### Mean nearest-neighbour distance and surface energy computed for films with (11-20) faces

Below are calculated values of the mean nearest-neighbour distance and surface energy for 9 films with (11-20) faces, obtained with MACE-MPA-0+D3(BJ) in MACE 0.3.16.

| crystal | crystal structure | film | mean nearest-neighbour distance (Å) | surface energy (J/m²) |
|---|---|---|---|---|
| Mg3Bi2(11-20) | P-3m1 | 4.7 Å | 2.936 | 0.6 |
| In2SbAs(11-20) | R3m | 4.5 Å | 2.667 | 0.5 |
| Ga4InAs2P3(11-20) | R3m | 6.0 Å | 2.380 | 0.8 |
| MgS2(11-20) | R-3m | 9.8 Å | 2.228 | 0.9 |
| BaHgO2(11-20) | R-3m | 6.3 Å | 2.143 | 0.6 |
| Al2CS(11-20) | P3m1 | 5.2 Å | 2.002 | 1.5 |
| MgO(11-20) | wurtzite | 8.3 Å | 1.945 | 1.7 |
| GaInN2(11-20) | R3m | 5.1 Å | 1.942 | 1.6 |
| MgBeO2(11-20) | P3m1 | 9.1 Å | 1.681 | 0.9 |

Of all the crystals listed, MgO(11-20) has the highest surface energy (1.7 J/m²) and In2SbAs(11-20) the lowest (0.5 J/m²). There is a general tendency for the mean nearest-neighbour distance to be smaller where the surface energy is higher. MgO(11-20) and MgBeO2(11-20) run against this tendency. Although the surface energy of MgO(11-20) is higher, 1.7 J/m² as against 0.9 J/m², its mean nearest-neighbour distance (1.945 Å) is larger than that of MgBeO2(11-20) (1.681 Å).